For 12 crystals of space group P3m1, minimum direct gaps were calculated with PBEsol using SIESTA. The results are tabulated below. The calculations use structures relaxed with r2SCAN. Mean atomic masses follow from the chemical formulas and are not results of the calculations.

| crystal | mean atomic mass (u) | minimum direct gap (eV) |
|---|---|---|
| ZrHfTiO6 | 46 | 2.0 |
| ScAl3N4 | 23 | 2.9 |
| Ga3AlN4 | 37 | 2.3 |
| Mg4TiSiO8 | 22 | 4.6 |
| LaYIn2O6 | 55 | 1.6 |
| GaIn5P6 | 69 | 0.5 |
| SiGe7 | 67 | 0.1 |
| HfSi3C4 | 39 | 1.3 |
| GaAl3N4 | 26 | 3.5 |
| YAgTe2 | 113 | 1.6 |
| AlGaIn2N4 | 48 | 0.6 |
| Zn2SeS | 60 | 1.6 |

The largest minimum direct gap is found for Mg4TiSiO8 and the smallest minimum direct gap for SiGe7, at 4.6 eV and 0.1 eV. A higher mean atomic mass generally goes with a smaller minimum direct gap in this set.

YAgTe2 departs from this. Its mean atomic mass is higher than that of AlGaIn2N4 (113 u against 48 u), yet its minimum direct gap is larger (1.6 eV against 0.6 eV). Likewise, LaYIn2O6 combines a higher mean atomic mass than HfSi3C4 (55 u versus 39 u) with a larger minimum direct gap (1.6 eV versus 1.3 eV). The 3 crystals that contain indium have a mean minimum direct gap of 0.9 eV, the others one of 2.2 eV.